### Calculated Debye temperature and elastic constant C13 of crystals of three elements

This table covers 9 crystals of three elements. For each one it gives the Debye temperature and elastic constant C13. We calculated these with PBEsol, using VASP.

```
crystal	structure	elastic Debye temperature (K)	C13 (GPa)
RbBiS2	R-3m	230.1	28
SnSiO4	I4_1/a	550.5	139
GaAlSb2	R-3m	202.2	61
BaSr2O3	P-3m1	380.8	57
In4Sb3N	P-4m2	177.3	44
Cd3SnTe4	P4/mmm	201.2	27
Mg5TeSe4	I-4m2	225.7	40
ScAlP2	P-4m2	244.0	64
Ti2MoN3	I4/mmm	731.5	141
```

In the table, the Debye temperature ranges from 177.3 K for In4Sb3N to 731.5 K for Ti2MoN3. So Ti2MoN3 has the highest Debye temperature and In4Sb3N the lowest Debye temperature. In most cases, a higher elastic constant C13 goes with a higher Debye temperature. There may be exceptions. The trend does not hold for GaAlSb2 and RbBiS2. GaAlSb2 has an elastic constant C13 of 61 GPa and RbBiS2 one of 28 GPa. Still, the Debye temperature of GaAlSb2 is lower: 202.2 K against 230.1 K.